### Grüneisen parameter, linear thermal expansion coefficient at 300 K and onset of strong absorption of crystals that contain oxygen

Collected here are 6 crystals that contain oxygen together with their Grüneisen parameter, linear thermal expansion coefficient at 300 K and onset of strong absorption, as calculated in VASP with PBEsol.

```
crystal	structure	Grüneisen parameter at 300 K	linear thermal expansion at 300 K (×10⁻⁶/K)	onset of absorption above 10 per μm (eV)
MgO	rock salt	1.57	11	5.4
AlAgO2	R-3m	1.31	7	2.9
ZnGeO3	R-3	1.47	8	4.0
MgSiO3	R-3	1.31	7	6.9
SiO2	P3_221	0.68	14	7.5
In2O3	R-3c	1.16	6	2.8
```

The linear thermal expansion coefficient at 300 K and the onset of strong absorption largely go together: a larger linear thermal expansion coefficient at 300 K usually comes with a higher onset of strong absorption. One exception is ZnGeO3, which has a larger linear thermal expansion coefficient at 300 K than MgSiO3 (8 ×10⁻⁶/K against 7 ×10⁻⁶/K) but a lower onset of strong absorption (4.0 eV against 6.9 eV). The highest onset of strong absorption belongs to SiO2 (7.5 eV) and the lowest to In2O3 (2.8 eV).